**Crystals of space group R3m that contain arsenic: calculated density, band gap and volume per atom**

The following table gives calculated density, band gap and volume per atom for 10 crystals of space group R3m that contain arsenic. The calculations used PBEsol and were carried out in ABINIT.

```
crystal	density (g/cm³)	band gap (eV)	volume per atom (Å³)
AlInSbAs	4.93	0.000	28.5
AlInAsP	4.27	1.148	24.1
Ga2AsP	4.76	0.943	21.4
Ga4AsP3	4.47	1.213	20.8
AlGaSbAs	4.74	0.385	25.7
In4AsP3	4.99	0.193	26.1
Al4AsP3	2.72	1.191	21.1
Al3InAs4	4.27	0.914	24.1
GaAlAs2	4.49	0.912	22.8
AlGa3As2P2	4.33	1.069	21.5
```

The band gap spans a range from 0.000 eV for AlInSbAs up to 1.213 eV for Ga4AsP3. In most rows, a larger volume per atom is paired with a smaller band gap. Treat this as a tendency, not a rule. AlInAsP and Ga2AsP go against this tendency. The volume per atom of AlInAsP (24.1 Å³) is larger than that of Ga2AsP (21.4 Å³), yet its band gap (1.148 eV) is larger than the band gap of Ga2AsP (0.943 eV). Take Al4AsP3 1.191 eV, Ga4AsP3 1.213 eV, In4AsP3 0.193 eV. One element steps down its group each time, but the band gap shows no steady trend. Averaged over the 6 crystals that contain phosphorus, the band gap is 0.960 eV, compared with 0.553 eV for the remaining crystals.

Keep in mind that these calculations say nothing about whether every crystal listed can actually be made. Some are known only on paper.